Calculated maximum zone-centre phonon frequency without LO shift, minimum optical phonon frequency and volume per atom of crystals of space group Pm that contain phosphorus

Using MACE 0.3.16, the maximum zone-centre phonon frequency without LO shift, minimum optical phonon frequency and volume per atom of 7 crystals of space group Pm that contain phosphorus were calculated with MACE-MPA-0. The results are tabulated below.

| crystal | max. phonon at Γ, no LO shift (cm⁻¹) | min. optical phonon at Γ (cm⁻¹) | volume per atom (Å³) |
|---|---|---|---|
| Si3P2N2 | 577 | 60.01 | 14.002 |
| Si2Ge3SnP8 | 494 | -123.67 | 21.983 |
| Si3Ge3P8 | 483 | -127.80 | 21.583 |
| Fe3Co3AsP2 | 400 | 111.68 | 11.257 |
| Fe3Ir3AsP2 | 376 | 63.79 | 13.283 |
| Fe3Rh3AsP2 | 368 | 75.36 | 13.058 |
| Ga3In3As4P2 | 328 | 46.07 | 25.630 |

Crystals with a higher minimum optical phonon frequency mostly have a smaller volume per atom. Not all crystals follow this pattern. For Ga3In3As4P2, the minimum optical phonon frequency is 46.07 cm⁻¹ and thus higher than the -127.80 cm⁻¹ of Si3Ge3P8, while the volume per atom of Ga3In3As4P2 (25.630 Å³) is larger than that of Si3Ge3P8 (21.583 Å³).

Imaginary phonon frequencies are listed as negative values in the table. Where such values occur, the structure is not stable in the given form.